## Crystals that contain silicon: calculated formation energy and volume per atom

The formation energy and volume per atom reported here for 17 crystals that contain silicon are calculated values. I obtained them with PBEsol, as implemented in GPAW, and list them in the table.

| crystal | structure | formation energy (eV/atom) | volume per atom (Å³) |
|---|---|---|---|
| Si7Ge2Sn7 | P3m1 | 0.15 | 26.177 |
| SiGe9Sn2 | Cm | 0.05 | 24.404 |
| Si3Ge5Sn2 | Cm | 0.06 | 24.005 |
| Ta3Si | Pm-3n | -0.30 | 16.357 |
| Nb2Si4Ge3C3 | P3m1 | 0.20 | 16.343 |
| W4SiGe7 | Imm2 | -0.08 | 14.746 |
| Pt2Si | P6_3/mmc | -0.47 | 14.622 |
| Si6GeC3 | Cm | 0.28 | 14.154 |
| TiPdSi2 | Pmmm | -0.60 | 13.895 |
| CoPtIr2Si4 | Pm | -0.70 | 13.704 |
| Ru2SiGe | P2_1 | -0.49 | 13.516 |
| Ni3Pt3SiGe2 | Pm | -0.46 | 13.332 |
| HfCoNiSi2 | C2/m | -0.80 | 13.186 |
| TiSiN2O | Cm | -1.74 | 13.079 |
| Co6NiRuSi16 | Fm-3m | -0.52 | 12.912 |
| ZnCdSiO4 | Imma | -1.72 | 10.938 |
| Si2GeN4 | Imma | -0.72 | 8.907 |

I find the largest volume per atom for Si7Ge2Sn7 (26.177 Å³) and the smallest volume per atom for Si2GeN4 (8.907 Å³). On the whole, the formation energy rises with the volume per atom: where the volume per atom is larger, the formation energy is mostly higher too. This does not hold for SiGe9Sn2 and Si6GeC3. Although SiGe9Sn2 has the larger volume per atom (24.404 Å³ against 14.154 Å³), its formation energy (0.05 eV/atom) is lower than that of Si6GeC3 (0.28 eV/atom). The comparison of TiPdSi2 with Ni3Pt3SiGe2 runs against the tendency too: the volume per atom is larger for TiPdSi2 (13.895 Å³) than for Ni3Pt3SiGe2 (13.332 Å³), but the formation energy of TiPdSi2 (-0.60 eV/atom) is lower than the -0.46 eV/atom I calculate for Ni3Pt3SiGe2. The mean volume per atom is 24.862 Å³ among the 3 crystals that contain tin and 13.549 Å³ among those that do not. I find a clear difference in formation energy between Si6GeC3 and TiPdSi2, 0.28 eV/atom against -0.60 eV/atom, even though their volumes per atom are close at 14.154 Å³ and 13.895 Å³.

Whether all of these crystals can be prepared is not addressed by calculations of this type, and several of them have so far been proposed only on paper.